Here are the change in volume per atom and substitution energy for 12 point defects in crystals that contain rubidium. All values were calculated with PBEsol, using Quantum ESPRESSO.

```
crystal	crystal structure	defect	change in volume (%)	substitution energy (eV)
CsRbNiF6	F-43m	Sr-doped, cell of 36 atoms	-4.45	-3.389
CsRb3H4	Pm-3m	Ba-doped, cell of 32 atoms	-2.12	-0.148
RbAgF3	I4/mcm	K-doped, cell of 30 atoms	-0.40	0.113
RbK2Cl3	I4/mmm	Br-doped, cell of 30 atoms	1.19	0.339
Rb2Ca2SbAs	P4mm	Ba-doped, +1.5% biaxial strain in the (001) plane, cell of 24 atoms	-0.04	0.391
RbMgBO3	P6_3/mmc	Si-doped, cell of 36 atoms	3.54	1.579
RbKSe3	P1	As-doped, cell of 30 atoms	1.30	1.690
RbNaH2O2	Pm	Ag-doped, cell of 36 atoms	-5.24	1.883
Rb2Te	antifluorite	P-doped, cell of 24 atoms	-1.81	3.152
RbBr	rock salt	O-doped, cell of 32 atoms	-2.30	3.211
Rb2MgF4	I4/mmm	Na-doped, cell of 35 atoms	3.49	5.768
RbLaTiO4	I4mm	P-doped, cell of 35 atoms	-2.04	6.225
```

Comparing the change in volume per atom with the substitution energy, there is no clear relation between them for this set of crystals. With changes in volume per atom of 3.54 % and 3.49 %, Si-doped RbMgBO3 and Na-doped Rb2MgF4 hardly differ in this respect. In substitution energy, though, they are clearly apart: 1.579 eV for Si-doped RbMgBO3 and 5.768 eV for Na-doped Rb2MgF4. P-doped RbLaTiO4 has the highest substitution energy in the table, 6.225 eV, and Sr-doped CsRbNiF6 the lowest, -3.389 eV. All defects here are neutral. Their energies refer to atoms exchanged with the pure elements.